**Computed values of work function and density of states near the Fermi level across films that contain silicon**

For 9 films that contain silicon, the work function and density of states near the Fermi level were calculated with RPBE using SIESTA 5.4.2. The results are collected in the following table. Prior to these calculations, all structures were relaxed with PBEsol.

| crystal | crystal structure | film | work function (eV) | DOS within 0.2 eV of the Fermi level (states/eV per atom) |
|---|---|---|---|---|
| CoNi2Si6(001) | Immm | 5.7 Å | 4.8 | 0.556 |
| PtSi(001) | Pnma | 11.9 Å | 4.6 | 0.319 |
| NiRuSi2(110) | P4/mmm | 6.2 Å | 4.5 | 0.524 |
| PdPtSi2(010) | Pmc2_1 | 18.0 Å | 4.4 | 0.417 |
| CoMoSi(110) | half-Heusler | 5.8 Å | 4.4 | 0.591 |
| TiPtSi2(100) | Pmn2_1 | 4.0 Å | 4.3 | 0.549 |
| Ta2NbSi6(001) | C222 | 19.7 Å | 3.9 | 0.565 |
| ZrTiNiSi3(010) | Amm2 | 7.4 Å | 3.8 | 0.698 |
| Zr2Si(101) | I4/mcm | 10.3 Å | 2.8 | 0.749 |

The density of states near the Fermi level ranges from 0.319 states/eV per atom for PtSi(001) to 0.749 states/eV per atom for Zr2Si(101). As a rule, the crystals whose work function is larger are those whose density of states near the Fermi level is lower. The tendency is not without exceptions. One departure from the trend concerns CoNi2Si6(001) and PdPtSi2(010). With a work function of 4.8 eV, CoNi2Si6(001) lies above PdPtSi2(010) at 4.4 eV, but its density of states near the Fermi level, 0.556 states/eV per atom, is higher than that of PdPtSi2(010), 0.417 states/eV per atom. Averaged over the 3 crystals that contain platinum, the density of states near the Fermi level is 0.428 states/eV per atom. For the others, the average is 0.614 states/eV per atom.